Calculated formation energy and net spin moment per atom of crystals of space group C2/m

Calculations with PBE in VASP 6.6.1 yield the formation energy and net spin moment per atom of the 7 crystals of space group C2/m in the table. Only the mean atomic mass is taken directly from the formula.

| crystal | formation energy (eV/atom) | mean atomic mass (u) | net moment per atom (μB) |
|---|---|---|---|
| V9Al2Ga10 | -0.181 | 57.60 | 0.000 |
| NiAuP3 | -0.172 | 69.72 | 0.000 |
| LaTiFe4Si4 | -0.480 | 52.25 | 0.049 |
| Ba2RuPbO6 | -1.661 | 67.89 | 0.174 |
| Sr2RuPbO6 | -1.722 | 57.95 | 0.197 |
| Mn2Al8Mo | -0.236 | 38.33 | 0.260 |
| Na2CrInO4 | -1.744 | 34.60 | 0.375 |

On the whole, the formation energy falls as the net spin moment per atom rises, though not in every case. An exception is Mn2Al8Mo: its net spin moment per atom is larger than that of Ba2RuPbO6 (0.260 μB against 0.174 μB), yet its formation energy is higher (-0.236 eV/atom against -1.661 eV/atom). Averaged over the 3 crystals that contain oxygen, the formation energy is -1.709 eV/atom, against -0.267 eV/atom for the rest.